# Gap between filled and empty levels and defect formation energy of point defects in crystals that contain tellurium from calculation

For 15 point defects in crystals that contain tellurium I calculated the gap between filled and empty levels and defect formation energy with r2SCAN, running the calculations in VASP 6.6.1. The results are in the table that follows.

| crystal | crystal structure | defect | gap between filled and empty levels (eV) | defect formation energy (eV) |
|---|---|---|---|---|
| YSiTe3 | – | Si-on-Te antisite, sheet, cell of 40 atoms | 1.018 | 3.4 |
| ScGeBiTe4 | – | Bi-on-Sc antisite, sheet, cell of 28 atoms | 1.205 | 2.6 |
| MoTeSe | – | Te-on-Se antisite (site 1 of 2), sheet, cell of 36 atoms | 0.166 | 0.5 |
| Cd3TeSe2 | Cmc2_1 | Se-on-Cd antisite (next to 3 Se and 1 Te), cell of 36 atoms | 0.997 | 2.9 |
| Cd6Te2Se3S | P3m1 | Se-on-Cd antisite (site 1 of 6), cell of 36 atoms | 0.461 | 3.7 |
| Zn3Cd2Te2S3 | R3m | S vacancy (site 2 of 3), cell of 29 atoms | 0.842 | 3.3 |
| WTeSe | – | W-on-Se antisite, sheet, cell of 36 atoms | 0.000 | 6.1 |
| CuAgHgGeTe4 | I-4 | Ag vacancy, cell of 31 atoms | 0.000 | 0.5 |
| Mg2Zn4Te5Se | P3m1 | Zn-on-Mg antisite (site 1 of 2), cell of 36 atoms | 1.298 | 0.9 |
| Zn4TeSe3 | P-43m | Te-on-Se antisite, cell of 32 atoms | 1.593 | 0.6 |
| Ge2Sn4Te3Se3 | Pm | Se vacancy (site 1 of 3), cell of 23 atoms | 0.000 | 2.4 |
| SnTe | rock salt | Li interstitial, cell of 33 atoms | 0.000 | -0.2 |
| Zn4TeSe2S | I-42m | Ar interstitial, cell of 33 atoms | 1.342 | 3.9 |
| Hg5Te2S3 | R3m | S vacancy (site 2 of 3), cell of 29 atoms | 0.000 | 1.0 |
| SnPb4Te3Se2 | R3m | Pb vacancy (site 2 of 4), cell of 29 atoms | 0.000 | 1.9 |

Knowing the gap between filled and empty levels of a crystal in this table tells me little about its defect formation energy. The highest defect formation energy in the table belongs to the W-on-Se antisite in WTeSe, at 6.1 eV, and the lowest to the Li interstitial in SnTe, at -0.2 eV. The defects are neutral, and their energies are for atoms exchanged with the pure elements.